## Band gap, ionisation energy and electron affinity for a set of sheets that contain selenium

The calculations used HSE06 in VASP and cover 6 sheets that contain selenium. For each, the table gives the band gap, ionisation energy and electron affinity. The calculations used structures that had previously been relaxed with r2SCAN+rVV10.

```json
[
  {"crystal": "Ge2Bi2Se5", "form": "2 layers", "band gap (eV)": 0.880, "ionisation energy (eV)": 5.65, "electron affinity (eV)": 4.767},
  {"crystal": "Sc2Ge2Se5", "form": "2 layers", "band gap (eV)": 1.248, "ionisation energy (eV)": 5.99, "electron affinity (eV)": 4.739},
  {"crystal": "PtSnSe4", "form": "2 layers", "band gap (eV)": 1.321, "ionisation energy (eV)": 5.98, "electron affinity (eV)": 4.659},
  {"crystal": "SnSe", "form": "3 layers", "band gap (eV)": 1.285, "ionisation energy (eV)": 4.73, "electron affinity (eV)": 3.446},
  {"crystal": "Ge2TeSe", "form": "single layer", "band gap (eV)": 1.266, "ionisation energy (eV)": 4.47, "electron affinity (eV)": 3.205},
  {"crystal": "Ge4TeSe3", "form": "single layer", "band gap (eV)": 1.594, "ionisation energy (eV)": 4.74, "electron affinity (eV)": 3.143}
]
```

The largest band gap in the table belongs to Ge4TeSe3, at 1.594 eV, and the smallest band gap to Ge2Bi2Se5, at 0.880 eV. On the whole, the electron affinity and the band gap move in opposite directions, with a larger electron affinity mostly matching a smaller band gap. A departure from this pattern appears for PtSnSe4 and Ge2TeSe. The electron affinity is larger for PtSnSe4 (4.659 eV) than for Ge2TeSe (3.205 eV), yet the band gap is larger for PtSnSe4 (1.321 eV) than for Ge2TeSe (1.266 eV). Ge2TeSe and Ge4TeSe3 match closely in electron affinity (3.205 eV, 3.143 eV) but not in band gap (1.266 eV, 1.594 eV).